**The distance to the site's neighbours and change in volume per atom of point defects in crystals that contain rhodium**

Calculations with PET-OMat-S in UPET 0.3.1 provide the distance to the site's neighbours and change in volume per atom of 16 point defects in crystals that contain rhodium, which are set out in the table below.

```
crystal   crystal structure                      defect  mean distance to neighbours (Å)  change in volume (%)
Al2CuRh              P4/mmm                      25% Fe                             2.52                  -1.7
InRh              CsCl type                      25% Ni                             2.79                  -1.4
Rh2WO6             P4_2/mnm   V-doped, cell of 36 atoms                             1.98                  -1.2
BaRh2As2             I4/mmm  Sr-doped, cell of 25 atoms                             3.71                  -1.2
Al3Rh            Cu3Au type  Si-doped, cell of 32 atoms                             2.73                  -0.4
Li2GaRh               F-43m  Ir-doped, cell of 32 atoms                             2.60                   0.0
YRh               CsCl type                    6.25% Ir                             2.96                   0.0
Co3Rh2Ru               P3m1                    16.7% Ni                             2.59                   0.0
HfRh3            Cu3Au type  Zr-doped, cell of 32 atoms                             2.79                   0.1
CrRh3            Cu3Au type                    8.33% Pt                             2.70                   0.8
YRh2            cubic Laves                    12.5% La                             3.20                   0.8
AlCo2Rh                Pmmm                    12.5% Ag                             2.66                   0.9
Co3Rh            Cu3Au type  Au-doped, cell of 32 atoms                             2.61                   0.9
LiAl2Rh             Heusler  Cd-doped, cell of 32 atoms                             2.69                   1.5
CuRh2S4              spinel  Ga-doped, cell of 28 atoms                             2.36                   1.7
Rh2O3                  R-3c                     8.33% P                             2.17                   4.7
```

The largest change in volume per atom in the table is found for Rh2O3 with 8.33% P, namely 4.7 %, and the smallest for Al2CuRh with 25% Fe, namely -1.7 %. In this table, the distance to the site's neighbours and the change in volume per atom do not appear to be related in any clear way.